Using VASP with LDA, we calculated the density of states near the Fermi level, volume per atom and density of 16 crystals of space group R3m. Here are the numbers.

```
crystal,DOS within 0.2 eV of the Fermi level (states/eV per atom),volume per atom (Å³),density (g/cm³)
TiVCN,0.4,8.9,5.83
TaCo3CuW,1.3,11.9,14.11
Zr2Hf2C3N,0.2,12.1,10.13
TaVSiC,0.9,12.4,9.08
GaB3As4,0.1,15.3,5.44
GeSn5C4,0.3,17.6,6.74
Si3Sn2Pb2C3,0.2,17.8,7.21
AgAu3Pb4,0.4,22.8,13.90
Ge9Pb,0.1,23.9,5.99
Si5Sn3,0.0,24.6,4.18
InBSb2,0.2,25.0,6.13
AlSbAsP,0.1,26.0,4.06
AlInSbP,0.1,26.5,4.62
Ga3In2Bi2As3,0.2,27.5,6.52
PdSnSb2,0.4,29.2,6.65
GaInBi2,0.1,33.8,7.41
```

- There is a tendency for a higher density to come with a higher density of states near the Fermi level, with some exceptions.
- For GaInBi2 against TiVCN it works the other way: the higher density belongs to GaInBi2 (7.41 g/cm³ against 5.83 g/cm³), but the density of states near the Fermi level of GaInBi2 is lower (0.1 states/eV per atom against 0.4 states/eV per atom).
- The 4 crystals that contain antimony have a mean density of 5.37 g/cm³, compared with 8.04 g/cm³ for the others.